This table shows the mean nearest-neighbour distance and surface energy of 13 films with (110) faces. None of the values is measured: all were calculated in SevenNet 0.13.0 with SevenNet-0.

\begin{tabular}{lrrrr}
\hline
crystal & crystal structure & film & mean nearest-neighbour distance (Å) & surface energy (J/m²) \\
\hline
SiO2(110) & I-4 & 6.3 Å & 1.5878 & 1.585 \\
NbC(110) & zinc blende & 6.8 Å & 2.0625 & 1.869 \\
NiSi2(110) & fluorite & 9.6 Å & 2.3119 & 0.834 \\
MnNi(110) & CsCl type & 10.1 Å & 2.4789 & 1.479 \\
Rh(110) & fcc & 4.0 Å & 2.4935 & 1.979 \\
ZnNi(110) & P4/mmm & 3.8 Å & 2.5040 & 1.411 \\
AlCuTe2(110) & I-42d & 8.6 Å & 2.5714 & 0.308 \\
CoNiPt2(110) & Pmmm & 6.4 Å & 2.5991 & 1.853 \\
MnPd(110) & CsCl type & 8.7 Å & 2.6540 & 1.097 \\
ScPdSb(110) & half-Heusler & 8.9 Å & 2.6858 & 0.940 \\
In2CuAu3(110) & P4mm & 10.0 Å & 2.7984 & 0.355 \\
HfPtBi(110) & I4mm & 12.1 Å & 2.8203 & 0.733 \\
LiBiI4(110) & Imma & 6.3 Å & 2.8561 & 0.040 \\
\hline
\end{tabular}

Among the crystals in the table, LiBiI4(110) has the largest mean nearest-neighbour distance (2.8561 Å), and SiO2(110) has the smallest mean nearest-neighbour distance (1.5878 Å). There is a tendency in the table for the surface energy to be lower where the mean nearest-neighbour distance is larger. CoNiPt2(110) and NiSi2(110) are one example that goes against this tendency. CoNiPt2(110) has the larger mean nearest-neighbour distance (2.5991 Å against 2.3119 Å), but its surface energy is higher: 1.853 J/m² against 0.834 J/m². The tendency does not hold for Rh(110) and SiO2(110) either. Of the two, Rh(110) has the larger mean nearest-neighbour distance, 2.4935 Å against 1.5878 Å for SiO2(110), while its surface energy, 1.979 J/m², is higher than the 1.585 J/m² found for SiO2(110). Although AlCuTe2(110) and CoNiPt2(110) differ little in mean nearest-neighbour distance (2.5714 Å against 2.5991 Å), their surface energies are clearly apart: 0.308 J/m² against 1.853 J/m².